## Table of band gap and effective electron mass for crystals of four elements

Values of band gap and effective electron mass are given for 7 crystals of four elements. They were obtained from r2SCAN+D4 calculations run in the unnamed plane-wave code. The geometries were taken from a prior relaxation with r2SCAN. Mean atomic masses are derived from the formulas, not from the calculations.

| crystal | structure | mean atomic mass (u) | band gap (eV) | electron mass (mₑ) |
|---|---|---|---|---|
| AlGaAu2S4 | I-4 | 77 | 0.84 | 0.144 |
| AlGaCdSe4 | I-4 | 75 | 2.39 | 0.194 |
| Cd6TeSe2S3 | Cm | 88 | 0.95 | 0.120 |
| Mg5HgSe2S4 | Cm | 51 | 2.07 | 0.263 |
| Ba2CuAgO3 | Cm | 71 | 1.89 | 0.836 |
| AlGaAg2S4 | I-4 | 55 | 2.04 | 0.215 |
| Li2In2SeS3 | C2 | 52 | 2.50 | 0.300 |

A higher mean atomic mass mostly goes with a smaller effective electron mass in these crystals. The trend does not hold for Ba2CuAgO3 relative to Mg5HgSe2S4: mean atomic mass 71 u against 51 u, effective electron mass 0.836 mₑ against 0.263 mₑ. The crystal with the higher mean atomic mass thus has the larger effective electron mass. The effective electron mass is largest for Ba2CuAgO3 and smallest for Cd6TeSe2S3, at 0.836 mₑ and 0.120 mₑ respectively.